# Point defects in crystals that contain oxygen: calculated maximum shift of a host atom and gap between filled and empty levels

Calculations with the unnamed code at the r2SCAN level supply the maximum shift of a host atom and gap between filled and empty levels of the 13 point defects in crystals that contain oxygen assembled in the table.

\begin{tabular}{lrrrr}
\hline
crystal & crystal structure & defect & max. shift of a host atom (Å) & gap between filled and empty levels (eV) \\
\hline
WO3 & Cmcm & H interstitial, cell of 33 atoms & 0.012 & 1.490 \\
ThTi2O6 & C2/c & Th-on-Ti antisite, cell of 36 atoms & 0.541 & 3.331 \\
Sc2GaInO6 & R3 & O vacancy (site 1 of 2), cell of 39 atoms & 0.545 & 2.738 \\
NaCu7O4 & C2/m & O vacancy (3-fold site), cell of 23 atoms & 0.645 & 1.091 \\
Si2GeO6 & C2 & Li interstitial, cell of 37 atoms & 0.595 & 0.000 \\
Sr4SnO6 & R-3c & Sr interstitial, cell of 45 atoms & 1.203 & 2.019 \\
Ba2TaBiO6 & R-3 & Ta-on-Ba antisite, cell of 40 atoms & 0.906 & 0.000 \\
GaCuO2 & P6\_3/mmc & H interstitial, cell of 33 atoms & 0.031 & 0.000 \\
Al2O3 & R-3c & Al vacancy, cell of 39 atoms & 0.278 & 0.159 \\
MgO & wurtzite & Cu interstitial, cell of 49 atoms & 1.039 & 0.000 \\
Y2TaNbO8 & C2 & Ta-on-Nb antisite, cell of 48 atoms & 0.037 & 4.209 \\
SiO2 & P6\_322 & Li interstitial, cell of 37 atoms & 0.465 & 0.000 \\
Si3GeO8 & P2/m & Si vacancy (site 1 of 2), cell of 47 atoms & 0.184 & 0.000 \\
\hline
\end{tabular}

For the 3 crystals that contain silicon, the mean gap between filled and empty levels comes to 0.000 eV, and for the remaining crystals to 1.504 eV. Within this table, the maximum shift of a host atom and the gap between filled and empty levels show no clear relation to each other.